**Band gap and ionisation energy across films with (110) faces**

For 13 films with (110) faces, the table gives the band gap and ionisation energy as calculated with PBE in CP2K. We use crystal structures that were previously relaxed with r2SCAN.

| crystal | crystal structure | film | band gap (eV) | ionisation energy (eV) |
|---|---|---|---|---|
| SiO2(110) | C222_1 | 4.4 Å | 5.551 | 8.3 |
| K2SiF6(110) | Fm-3m | 11.4 Å | 6.937 | 8.3 |
| Rb2SiF6(110) | Fm-3m | 6.1 Å | 6.569 | 8.0 |
| AgGaS2(110) | I-42d | 4.1 Å | 2.569 | 6.3 |
| InAgS2(110) | I-42d | 6.3 Å | 1.593 | 5.8 |
| InAgSe2(110) | I-42d | 12.9 Å | 0.850 | 5.6 |
| RbBr(110) | rock salt | 9.9 Å | 3.712 | 5.4 |
| Ba2YTaO6(110) | Fm-3m | 11.9 Å | 2.362 | 5.2 |
| LiMgAs(110) | half-Heusler | 4.4 Å | 1.667 | 4.7 |
| Si3Ge(110) | Cmcm | 19.0 Å, H-capped | 0.860 | 4.6 |
| Ge(110) | diamond | 10.2 Å, H-capped | 0.738 | 4.4 |
| ZrCoBi(110) | half-Heusler | 8.8 Å | 0.264 | 4.0 |
| Rb2Se(110) | antifluorite | 17.2 Å | 1.546 | 3.3 |

A larger band gap largely goes together with a higher ionisation energy, though not for every pair of crystals. The tendency does not hold for LiMgAs(110) and InAgSe2(110). With a band gap of 1.667 eV, LiMgAs(110) exceeds InAgSe2(110) (0.850 eV) in this respect, but its ionisation energy of 4.7 eV is lower than that of InAgSe2(110), which is 5.6 eV. RbBr(110) and InAgS2(110) form a further counterexample. Although RbBr(110) has the larger band gap (3.712 eV versus 1.593 eV), it has a lower ionisation energy, with 5.4 eV against 5.8 eV for InAgS2(110).